## Formation energy, density and volume per atom of crystals that contain tungsten

For 12 crystals that contain tungsten, we calculated the formation energy, density and volume per atom with PET-MAD-S 1.6, using UPET 0.3.1. The results are collected in the following table. The mean atomic mass in the table is not a calculated result. It follows directly from the formula.

```
crystal          formation energy (eV/atom)  mean atomic mass (u)  density (g/cm³)  volume per atom (Å³)
W5Mo (Cmmm)                            0.00                   169             17.7                  15.9
TaW2Mo (Pmmm)                         −0.09                   161             16.4                  16.3
TiIr2W (P4/mmm)                       −0.59                   154             17.1                  15.0
TiW3 (Ama2)                            0.00                   150             15.4                  16.2
Ti3TaW4 (Cmmm)                        −0.03                   132             13.4                  16.5
W3Mo5 (P2/m)                           0.00                   129             13.5                  15.9
WMo2 (P-3m1)                           0.00                   125             13.1                  15.9
WP (NiAs type)                        −0.35                   107             12.3                  14.5
ZrWC (P4_2/mcm)                        0.08                    96             11.9                  13.4
W2Si3Ge (P4mm)                        −0.18                    87             10.6                  13.8
W2Mo3N5 (P-6m2)                       −0.35                    73             11.9                  10.1
WC2 (P6_222)                           1.23                    69             13.2                   8.7
```

Crystals with a larger volume per atom mostly have a higher mean atomic mass as well. This does not hold for Ti3TaW4 and W5Mo. The volume per atom of Ti3TaW4 is larger (16.5 Å³ against 15.9 Å³), but its mean atomic mass of 132 u is lower than the 169 u of W5Mo. A further case that runs against the tendency: W3Mo5 has a larger volume per atom than TiIr2W (15.9 Å³ and 15.0 Å³), and still its mean atomic mass is lower, at 129 u compared with 154 u for TiIr2W. The volume per atom is largest for Ti3TaW4 (16.5 Å³) and smallest for WC2 (8.7 Å³).